Listed below are the maximum atomic spin moment, density of states near the Fermi level and work function of 12 films with (0001) faces. The numbers come from calculations with r2SCAN as the method and VASP 6.6.1 as the code. Lattice and atomic positions were taken from an earlier relaxation carried out with PBEsol.

```
crystal       crystal structure                     film  max. spin moment of an atom (μB)  DOS within 0.2 eV of the Fermi level (states/eV per atom)  work function (eV)
Tb(0001)                    hcp                    5.6 Å                              6.11                                                        2.1                3.75
FeRu2(0001)                   –  13 Å, Fe at the surface                              3.02                                                        1.3                4.56
Fe3Ni2(0001)               R-3m                    4.0 Å                              2.93                                                        0.9                4.51
GaFe3(0001)            P6_3/mmc                    8.2 Å                              2.75                                                        0.7                4.82
TiCoO3(0001)                R-3                    9.2 Å                              2.65                                                        0.5                4.59
Co2Ni3(0001)                  –  10 Å, Co at the surface                              1.96                                                        1.2                5.19
Co2Ni(0001)           CdI2 type                   18.0 Å                              1.95                                                        1.0                5.20
CoNi2(0001)               P-3m1                    6.0 Å                              1.91                                                        0.9                4.70
Co(0001)               P6_3/mmc                    4.0 Å                              1.84                                                        0.6                5.03
TaCo3(0001)                R-3m                   10.3 Å                              1.33                                                        0.5                4.86
Ni(0001)                    hcp                   14.1 Å                              0.76                                                        1.6                5.04
Ni2Au(0001)                   –  12 Å, Au at the surface                              0.71                                                        1.2                4.97
```

In most pairs of crystals, the one with the larger work function has the smaller maximum atomic spin moment. The tendency does not hold for Co2Ni3(0001) compared with TaCo3(0001). With 5.19 eV its work function is larger than the 4.86 eV of TaCo3(0001), while its maximum atomic spin moment of 1.96 μB is larger than 1.33 μB.